Point defects in crystals that contain oxygen and their calculated maximum shift of a host atom and outward shift of the neighbours

For 14 point defects in crystals that contain oxygen, the maximum shift of a host atom and outward shift of the neighbours given below were obtained from PET-OMat-S calculations performed in UPET.

```
crystal     crystal structure                                      defect  max. shift of a host atom (Å)  mean outward shift of neighbours (Å)
Ba2TiO4                I4/mmm                Ti vacancy, cell of 34 atoms                          0.463                                 0.264
Mg2TaMoO6                  R3                Mo vacancy, cell of 39 atoms                          0.313                                 0.143
NbFeO4                   Cmmm                Nb vacancy, cell of 35 atoms                          0.312                                 0.175
ZrMnO3                    R3c                Mn vacancy, cell of 39 atoms                          0.289                                 0.183
MgAlGaO4                 Imma                Al vacancy, cell of 27 atoms                          0.288                                 0.257
CrInH2O4                   Pm                In vacancy, cell of 31 atoms                          0.281                                 0.130
AlInO3                    R3m                In vacancy, cell of 34 atoms                          0.262                                 0.221
YClO                   P4/nmm                 Y vacancy, cell of 23 atoms                          0.164                                 0.159
Sr2NiMoO6                I4/m         Mo-on-Ni antisite, cell of 40 atoms                          0.149                                −0.054
SrCaTi2O6               I-42m   O vacancy (site 2 of 2), cell of 39 atoms                          0.146                                 0.115
Li2VAlO4                 Pmmn          V-on-Li antisite, cell of 32 atoms                          0.135                                 0.037
Al2SiO5                  Cmcm         Al-on-Si antisite, cell of 48 atoms                          0.118                                 0.084
MgZnCdO3                 P3m1         Cd-on-Zn antisite, cell of 24 atoms                          0.107                                 0.096
Sr3NbAl2O9              P-3m1  Sr vacancy (site 2 of 2), cell of 44 atoms                          0.098                                 0.060
```

- Crystals with a larger maximum shift of a host atom tend to have a larger outward shift of the neighbours.
- The tendency does not hold for the Mo vacancy in Mg2TaMoO6 relative to the In vacancy in AlInO3: with 0.313 Å against 0.262 Å, the Mo vacancy in Mg2TaMoO6 has the larger maximum shift of a host atom, but its outward shift of the neighbours of 0.143 Å is smaller than that of the In vacancy in AlInO3, 0.221 Å.
- For the 3 crystals that contain strontium, the maximum shift of a host atom averages 0.131 Å. The other crystals average 0.248 Å.
- The Ti vacancy in Ba2TiO4 has the largest maximum shift of a host atom in the table (0.463 Å), and the Sr vacancy in Sr3NbAl2O9 the smallest maximum shift of a host atom (0.098 Å).